**Computed maximum shift of a host atom, outward shift of the neighbours and density of states near the Fermi level for point defects in crystals that contain tungsten**

We calculated the maximum shift of a host atom, outward shift of the neighbours and density of states near the Fermi level of 10 point defects in crystals that contain tungsten using PBEsol as implemented in GPAW, and the results are collected in the following table.

| crystal | crystal structure | defect | max. shift of a host atom (Å) | mean outward shift of neighbours (Å) | DOS within 0.4 eV of the Fermi level (states/eV per atom) |
|---|---|---|---|---|---|
| NbAl6W | C2/m | Al vacancy (next to 8 Al, 3 Nb and 1 W), cell of 23 atoms | 0.182 | -0.06 | 0.3 |
| TaWSi4 | Cmmm | W vacancy, cell of 35 atoms | 0.084 | -0.06 | 0.3 |
| W2B | I4/mcm | W vacancy, cell of 23 atoms | 0.109 | -0.04 | 0.5 |
| Nb2W3 | I4/mmm | W vacancy (next to 8 W), cell of 24 atoms | 0.042 | -0.04 | 0.7 |
| Al5CuW2 | P4/mmm | W vacancy (next to 8 Al and 4 Cu), cell of 31 atoms | 0.124 | -0.04 | 0.2 |
| W2MoSi6 | Fmmm | W vacancy, cell of 26 atoms | 0.045 | -0.03 | 0.2 |
| Nb2W3Mo2 | R3m | W vacancy (next to 4 Mo, 4 Nb and 6 W), cell of 27 atoms | 0.092 | -0.02 | 0.6 |
| WMo7 | Im-3m | Mo-on-W antisite, cell of 32 atoms | 0.003 | 0.00 | 0.7 |
| WMoSi3Ge | P4mm | W-on-Ge antisite, cell of 24 atoms | 0.025 | 0.00 | 0.3 |
| TiTa2WSi4 | Pmm2 | Ta-on-Ti antisite, cell of 32 atoms | 0.036 | 0.01 | 0.5 |

The maximum shift of a host atom ranges from 0.003 Å for the Mo-on-W antisite in WMo7 to 0.182 Å for the Al vacancy in NbAl6W. The maximum shift of a host atom tends to decrease as the outward shift of the neighbours increases, so that crystals whose outward shift of the neighbours is larger mostly show a smaller maximum shift of a host atom. This trend does not hold for every pair, however. Of the W vacancy in Nb2W3Mo2 and the W vacancy in Nb2W3, the W vacancy in Nb2W3Mo2 has the larger outward shift of the neighbours (-0.02 Å against -0.04 Å), yet its maximum shift of a host atom (0.092 Å) is larger than that of the W vacancy in Nb2W3 (0.042 Å). The 4 crystals that contain molybdenum have a mean maximum shift of a host atom of 0.041 Å, while the remaining ones average 0.096 Å.